Table of lattice parameter a, Fermi velocity and formation energy for crystals with the rock-salt structure

For 11 crystals with the rock-salt structure, the lattice parameter a, Fermi velocity and formation energy were calculated with WC using SIESTA 5.4.2 and are given below.

```
crystal,a (Å),mean Fermi velocity (×10⁵ m/s),formation energy (eV/atom)
FeTe,5.41,2.078,0.551
SiC,4.06,5.188,0.427
MoP,4.93,3.828,-0.062
SnAs,5.77,15.040,-0.120
AlAs,5.29,7.448,-0.262
HfB,4.80,6.909,-0.500
RbO,5.59,1.438,-0.600
ZrAs,5.42,7.430,-1.171
LaTe,6.42,6.814,-1.600
LuS,5.32,9.897,-2.052
HfN,4.50,11.141,-2.144
```

The largest lattice parameter a belongs to LaTe (6.42 Å). The smallest belongs to SiC (4.06 Å). For these crystals, the lattice parameter a and the formation energy appear unrelated.